Defect formation energy and density of states near the Fermi level of tin vacancies: calculated values

Calculations with PBE+D3(BJ) in GPAW 26.7.0 gave the defect formation energy and density of states near the Fermi level shown below for 15 tin vacancies.

```
crystal     crystal structure                                                                                           defect  defect formation energy (eV)  DOS within 0.4 eV of the Fermi level (states/eV per atom)
TiSnSe4                 P-3m1                                                                     Sn vacancy, cell of 23 atoms                          3.98                                                      0.591
TaSnSe4                 P-3m1                                                                     Sn vacancy, cell of 23 atoms                          3.64                                                      0.629
NbSnSe4                 P-3m1                                                                     Sn vacancy, cell of 23 atoms                          3.60                                                      0.666
ReMoSn2S8                P3m1                                                       Sn vacancy (site 1 of 2), cell of 35 atoms                          3.48                                                      0.445
TiSn2Se6                  R-3                                                                     Sn vacancy, cell of 35 atoms                          3.36                                                      0.557
NbSnS4                  P-3m1                                                                     Sn vacancy, cell of 23 atoms                          3.34                                                      0.344
Pt2SnSe6                P-3m1                                                                     Sn vacancy, cell of 35 atoms                          3.29                                                      0.351
GeSn3Se8                 C2/m                                                       Sn vacancy (site 1 of 2), cell of 23 atoms                          3.01                                                      0.259
TiSn3S8                    Pm                                                       Sn vacancy (site 3 of 3), cell of 23 atoms                          2.88                                                      0.077
TaSnSe2S2                P3m1                                                                     Sn vacancy, cell of 23 atoms                          2.72                                                      0.331
TiSn3Se8                 P2/m                                                       Sn vacancy (site 2 of 2), cell of 23 atoms                          2.34                                                      0.309
SnO                    P4/nmm                                                                     Sn vacancy, cell of 31 atoms                          2.04                                                      0.120
Sn2TeSeS2                P3m1  Sn vacancy (next to 3 Se and 3 Te), −0.75% biaxial strain in the (0001) plane, cell of 23 atoms                          1.86                                                      0.253
Mo2Sn2SeS7                 Pm                                                       Sn vacancy (next to 6 S), cell of 23 atoms                          1.78                                                      0.461
Sn2TeS3                  P3m1                                              Sn vacancy (next to 3 S and 3 Te), cell of 23 atoms                          1.38                                                      0.174
```

- The defect formation energy is highest for the Sn vacancy in TiSnSe4, at 3.98 eV, and lowest for the Sn vacancy in Sn2TeS3, at 1.38 eV.
- Crystals with a higher defect formation energy mostly have a higher density of states near the Fermi level as well.
- Compare the Sn vacancy in GeSn3Se8 and the Sn vacancy in Mo2Sn2SeS7. The defect formation energy is 3.01 eV for the Sn vacancy in GeSn3Se8 and 1.78 eV for the Sn vacancy in Mo2Sn2SeS7, and the density of states near the Fermi level is 0.259 states/eV per atom for the Sn vacancy in GeSn3Se8 and 0.461 states/eV per atom for the Sn vacancy in Mo2Sn2SeS7. The crystal with the higher defect formation energy thus has the lower density of states near the Fermi level, against the tendency.

The energies given are for neutral defects. Atoms added or removed are exchanged with the pure elements.